## Density and minimum optical phonon frequency of crystals that contain cadmium

Quantum ESPRESSO calculations at the PBEsol level gave the density and minimum optical phonon frequency of the 11 crystals that contain cadmium listed here.

```
crystal     structure  density (g/cm³)  min. optical phonon at Γ (cm⁻¹)
Cd6Te3Se2S       P3m1              5.6                            18.52
CdHgTeS           R3m              6.6                            21.74
CdHgTeSe          R3m              6.8                            22.96
InCdSbSe          R3m              5.7                            31.51
CdP4           P2_1/c              3.9                            31.80
CdAs2          I4_122              5.9                            46.90
ZnCdO2            R3m              6.3                            57.75
Cd2Pd          I4/mcm              9.6                            60.62
Mg2CdAg       Heusler              5.9                            80.35
CdSiN2            R3m              5.8                           114.94
Ga2CdO4        spinel              6.5                           129.08
```

Across these entries, density and minimum optical phonon frequency vary without a clear connection. Ga2CdO4 has the highest minimum optical phonon frequency in the table (129.08 cm⁻¹), and Cd6Te3Se2S has the lowest (18.52 cm⁻¹). Mean minimum optical phonon frequency: 21.07 cm⁻¹ for the 3 crystals that contain tellurium, 69.12 cm⁻¹ for the rest. InCdSbSe and CdSiN2 have nearly the same density (5.7 g/cm³ and 5.8 g/cm³) but clearly different minimum optical phonon frequency: 31.51 cm⁻¹ against 114.94 cm⁻¹. Whether every crystal listed can be made is not settled by these calculations. Some are known only on paper.